**Results for crystals that contain lithium: maximum zone-centre phonon frequency without LO shift and minimum optical phonon frequency**

For 7 crystals that contain lithium, the table shows maximum zone-centre phonon frequency without LO shift and minimum optical phonon frequency. These are results of LDA calculations run in SIESTA.

| crystal | max. phonon at Γ, no LO shift (cm⁻¹) | min. optical phonon at Γ (cm⁻¹) |
|---|---|---|
| LiAuS2 (Pnnm) | 334.3 | 12.5 |
| LiSn2As2 (R-3m) | 264.3 | 48.1 |
| LiAu8 (I4/mmm) | 347.4 | 62.8 |
| LiAgCl2 (R-3m) | 305.2 | 99.2 |
| LiNbO3 (R3c) | 890.3 | 153.7 |
| LiSc2Rh (Heusler) | 411.5 | 163.0 |
| LiAlSi (half-Heusler) | 383.2 | 366.3 |

As a rule, though with exceptions, a crystal with a higher minimum optical phonon frequency here also has a higher maximum zone-centre phonon frequency without LO shift. One exception: LiAlSi has a higher minimum optical phonon frequency than LiNbO3, 366.3 cm⁻¹ against 153.7 cm⁻¹, but a lower maximum zone-centre phonon frequency without LO shift, 383.2 cm⁻¹ against 890.3 cm⁻¹. The lowest maximum zone-centre phonon frequency without LO shift is that of LiSn2As2, 264.3 cm⁻¹. The highest is that of LiNbO3, 890.3 cm⁻¹.